## Crystals of two elements: minimum direct gap and density

For 10 crystals of two elements, the table gives the minimum direct gap and density. The calculations used RPBE as implemented in SIESTA.

```
crystal     structure  minimum direct gap (eV)  density (g/cm³)
Si3Ge            Imm2                      0.7              3.0
Au2O3            Fdd2                      0.9             10.1
Ca2Si    antifluorite                      1.0              1.9
Si2Ge            P3m1                      1.0              3.2
SnO2           P6_222                      1.6              3.5
TiO2           P6_222                      3.4              2.2
AlN       zinc blende                      4.1              3.2
Y2O3             R-3c                      4.7              5.0
Al2O3             R-3                      5.5              3.6
SiO2           C222_1                      6.1              2.2
```

The density and the minimum direct gap show no clear relation in this table. At 10.1 g/cm³, the density of Au2O3 is the highest in the set. The density of Ca2Si is the lowest, at 1.9 g/cm³.